**Films with (010) faces: surface energy and work function**

For 17 films with (010) faces, the table gives the surface energy and work function as calculated with PBEsol in VASP 6.6.1.

<table>
<tr><th>crystal</th><th>crystal structure</th><th>film</th><th>surface energy (J/m²)</th><th>work function (eV)</th></tr>
<tr><td>TaNb2N3(010)</td><td>Cm</td><td>5.9 Å</td><td>3.235</td><td>4.186</td></tr>
<tr><td>LiTaO3(010)</td><td>Cmcm</td><td>15.0 Å</td><td>3.138</td><td>5.382</td></tr>
<tr><td>VCoCu(010)</td><td>Imm2</td><td>14.0 Å</td><td>3.038</td><td>4.571</td></tr>
<tr><td>NbW(010)</td><td>Cmmm</td><td>11.3 Å</td><td>2.945</td><td>4.691</td></tr>
<tr><td>Ta2W(010)</td><td>Fmmm</td><td>4.6 Å</td><td>2.904</td><td>4.743</td></tr>
<tr><td>TiTaSi2(010)</td><td>Pmc2_1</td><td>10.0 Å</td><td>2.738</td><td>4.244</td></tr>
<tr><td>Fe2Ni(010)</td><td>Immm</td><td>8.4 Å</td><td>2.672</td><td>4.529</td></tr>
<tr><td>Ti2SiC(010)</td><td>Pmc2_1</td><td>14.1 Å</td><td>2.365</td><td>4.296</td></tr>
<tr><td>HfPtSi(010)</td><td>Pnma</td><td>3.9 Å</td><td>2.315</td><td>4.505</td></tr>
<tr><td>Co2AsP(010)</td><td>Pmn2_1</td><td>15.6 Å</td><td>1.892</td><td>4.839</td></tr>
<tr><td>PdPtGe2(010)</td><td>Pmc2_1</td><td>12.3 Å</td><td>1.822</td><td>4.793</td></tr>
<tr><td>NiPdGe2(010)</td><td>P2_1/m</td><td>5.3 Å</td><td>1.432</td><td>4.485</td></tr>
<tr><td>YAlGe(010)</td><td>Cmcm</td><td>15.5 Å</td><td>1.415</td><td>2.594</td></tr>
<tr><td>Al7Co(010)</td><td>C2/m</td><td>4.3 Å</td><td>1.349</td><td>4.323</td></tr>
<tr><td>ZrP2(010)</td><td>Pnma</td><td>3.5 Å</td><td>1.309</td><td>4.456</td></tr>
<tr><td>V2CoSe4(010)</td><td>C2/m</td><td>8.3 Å</td><td>0.884</td><td>4.891</td></tr>
<tr><td>GaIn3Te4(010)</td><td>P-1</td><td>13.9 Å</td><td>0.358</td><td>4.065</td></tr>
</table>

The work function and the surface energy show no clear relation in this table. The largest work function belongs to LiTaO3(010), with 5.382 eV. At the other end, the work function of YAlGe(010) is smallest, with 2.594 eV.

Although the work function of Fe2Ni(010) (4.529 eV) is close to that of NiPdGe2(010) (4.485 eV), the two differ clearly in surface energy, with 2.672 J/m² and 1.432 J/m². Averaged over the 3 crystals that contain germanium, the work function is 3.957 eV, compared with 4.551 eV for the rest.